### Computed mean nearest-neighbour distance and c-axis Drude plasma energy of selected crystals that contain platinum

This file covers 8 crystals that contain platinum. Their mean nearest-neighbour distance and c-axis Drude plasma energy are results of calculations with r2SCAN in the unnamed plane-wave code, not measured values. Unlike the other columns, the mean atomic mass is obtained from the formula alone.

| crystal | mean nearest-neighbour distance (Å) | c-axis Drude plasma energy (eV) | mean atomic mass (u) |
|---|---|---|---|
| CuPt4Ir (I422) | 2.56 | 4.597 | 173 |
| Ta2PtRu (I4/mmm) | 2.80 | 4.822 | 165 |
| Ag2Pt (CdI2 type) | 2.82 | 5.788 | 137 |
| ZnPt (WC type) | 2.63 | 9.052 | 130 |
| MgNbPt2 (P4/mmm) | 2.78 | 5.613 | 127 |
| MgTiPt2 (P4/mmm) | 2.74 | 5.872 | 116 |
| AlPt (R-3m) | 2.63 | 9.008 | 111 |
| Cu2Pt (CdI2 type) | 2.55 | 6.333 | 107 |

The mean atomic mass and the c-axis Drude plasma energy broadly move in opposite directions: where the mean atomic mass is higher, the c-axis Drude plasma energy is usually lower. ZnPt and MgTiPt2 run against the tendency: with a mean atomic mass of 130 u against 116 u, ZnPt has the higher mean atomic mass, whereas its c-axis Drude plasma energy, 9.052 eV against 5.872 eV, is higher. Within the table, the c-axis Drude plasma energy is highest for ZnPt, at 9.052 eV, and lowest for CuPt4Ir, at 4.597 eV.